**Mean nearest-neighbour distance, minimum direct gap, ionisation energy and electron affinity of films that contain lead: calculated values**

The following table presents the mean nearest-neighbour distance, minimum direct gap, ionisation energy and electron affinity of 13 films that contain lead, as calculated with PBEsol using Quantum ESPRESSO 7.5.

| crystal | crystal structure | film | mean nearest-neighbour distance (Å) | minimum direct gap (eV) | ionisation energy (eV) | electron affinity (eV) |
|---|---|---|---|---|---|---|
| LiGaPb2O6(10-10) | P-31m | 9.3 Å | 1.93 | 0.789 | 6.361 | 5.80 |
| Pb5TeS4(110) | I4/m | 13.4 Å | 2.77 | 0.859 | 4.327 | 3.54 |
| Pb5SeS4(010) | Immm | 11.9 Å | 2.76 | 1.040 | 4.434 | 3.40 |
| PbF2(111) | fluorite | 3.4 Å | 2.54 | 4.316 | 6.744 | 3.21 |
| MoPbO4(001) | I4_1/a | 6.0 Å | 1.89 | 3.171 | 7.086 | 4.08 |
| CaPbF4(010) | P2_1/m | 3.8 Å | 2.26 | 5.168 | 7.086 | 1.96 |
| ZnPbS2(11-20) | R3m | 7.8 Å | 2.39 | 1.946 | 5.228 | 3.52 |
| CdPb3S4(11-20) | R-3m | 8.2 Å | 2.65 | 1.520 | 4.845 | 3.39 |
| Pb2TeSe(110) | Pmc2_1 | 15.9 Å | 2.98 | 0.263 | 4.511 | 4.25 |
| CaPbS2(11-20) | R-3m | 4.1 Å | 2.66 | 2.648 | 5.031 | 2.39 |
| CdPbS2(11-20) | R-3m | 8.0 Å | 2.57 | 1.660 | 4.885 | 3.60 |
| PbSO3(001) | Pnma | 10.2 Å | 1.74 | 3.499 | 6.046 | 2.60 |
| Sn4PbSe5(110) | I4/mmm | 12.0 Å | 2.80 | 0.395 | 4.088 | 3.70 |

The largest minimum direct gap in the table belongs to CaPbF4(010), with 5.168 eV. The smallest minimum direct gap is that of Pb2TeSe(110), with 0.263 eV. Crystals with a larger minimum direct gap generally have a higher ionisation energy as well, although the relation is not strict. One deviation concerns CdPbS2(11-20) and LiGaPb2O6(10-10). The minimum direct gap is larger for CdPbS2(11-20), at 1.660 eV against 0.789 eV, but the ionisation energy of CdPbS2(11-20), 4.885 eV, is lower than that of LiGaPb2O6(10-10), 6.361 eV.